## Calculated values: surface energy and work function of films with (010) faces

The following table gives calculated surface energy and work function for 10 films with (010) faces. The calculations used PBEsol as implemented in VASP 6.6.1.

| crystal | crystal structure | film | surface energy (J/m²) | work function (eV) |
|---|---|---|---|---|
| Sb2Te3(010) | Immm | 12.5 Å | 0.23 | 4.298 |
| MgCd3S4(010) | P2_1/m | 5.7 Å | 0.89 | 4.795 |
| Al2Cu(010) | Cmcm | 11.7 Å | 1.29 | 4.503 |
| Ta2As3P(010) | Cm | 8.3 Å | 1.94 | 4.652 |
| NiCu2Pt(010) | Cm | 5.3 Å | 2.18 | 4.801 |
| Mn2CoNiP2(010) | P2_1/m | 5.1 Å | 2.30 | 4.661 |
| Ta2Mo2AsP3(010) | Cm | 8.3 Å | 2.62 | 4.696 |
| HfTiSi2(010) | Pmn2_1 | 6.6 Å | 2.80 | 2.944 |
| Sc2AlN3(010) | C2/c | 4.6 Å | 3.03 | 3.547 |
| LiTaO3(010) | Cmcm | 11.3 Å | 3.14 | 5.375 |

LiTaO3(010) shows the highest surface energy in the table (3.14 J/m²), while Sb2Te3(010) shows the lowest surface energy (0.23 J/m²). Across the table, the surface energy and the work function vary without a recognizable connection.